For 12 crystals of two elements, the band gap and effective hole mass were calculated with LDA, using Quantum ESPRESSO 7.5, and the results are collected in the following table. These calculations start from structures that had already been relaxed with PBEsol. Of the quantities listed, only the mean atomic mass is independent of the calculations, since it is fixed by the formula.

```
crystal,structure,mean atomic mass (u),band gap (eV),hole mass (mₑ)
ZnSe,wurtzite,72,1.126,0.2
SiO2,I-42d,20,5.609,3.2
ZrS2,Pca2_1,52,0.787,0.4
LiCl,rock salt,21,6.211,1.3
CdS,P6_3mc,72,0.849,0.3
GeC,zinc blende,42,1.591,0.3
Li3N,P6/mmm,9,1.128,1.3
Li3P,P6/mmm,13,0.861,0.7
SiC,zinc blende,20,1.318,0.5
PtN2,Pa-3,74,1.663,0.3
Y2O3,P-3m1,45,4.104,0.9
SnC,zinc blende,65,0.848,0.2
```

A regular decrease in the effective hole mass is seen when a single element is replaced by heavier members of its group: SiC 0.5 mₑ, GeC 0.3 mₑ, SnC 0.2 mₑ. A higher mean atomic mass is, for the most part, accompanied by a smaller effective hole mass. LiCl departs from this trend. Its mean atomic mass is higher than that of Li3P (21 u against 13 u), yet its effective hole mass is larger (1.3 mₑ against 0.7 mₑ).